### Elastic constant C33, lattice parameter a and Debye temperature in crystals of space group I4/mmm that contain gallium

Calculations with PBEsol in the unnamed plane-wave code gave the elastic constant C33, lattice parameter a and Debye temperature of 10 crystals of space group I4/mmm that contain gallium. The table shows the results.

| crystal | C33 (GPa) | a (Å) | elastic Debye temperature (K) |
|---|---|---|---|
| Ti2GaCu | 184.07 | 3.920 | 349.6 |
| Sc2Ga4FeGe2 | 185.03 | 4.006 | 355.9 |
| Ba3Ga2O6 | 182.36 | 3.948 | 368.2 |
| TaGa3 | 263.56 | 3.776 | 382.0 |
| GaNi7P2 | 298.95 | 3.599 | 478.4 |
| V2Ga | 264.81 | 3.106 | 504.0 |
| Cr2Ga | 303.22 | 2.944 | 527.6 |
| Sc2GaC2 | 346.94 | 3.310 | 625.2 |
| Ga3InN4 | 345.87 | 4.374 | 626.0 |
| YSc2GaN4 | 385.25 | 4.601 | 691.6 |

The lowest Debye temperature belongs to Ti2GaCu (349.6 K). The highest belongs to YSc2GaN4 (691.6 K). Crystals with a higher Debye temperature mostly have a higher elastic constant C33 as well. Ba3Ga2O6 and Ti2GaCu go against this trend. Ba3Ga2O6 has the higher Debye temperature of the two, 368.2 K against 349.6 K. Yet its elastic constant C33 is lower: 182.36 GPa against 184.07 GPa.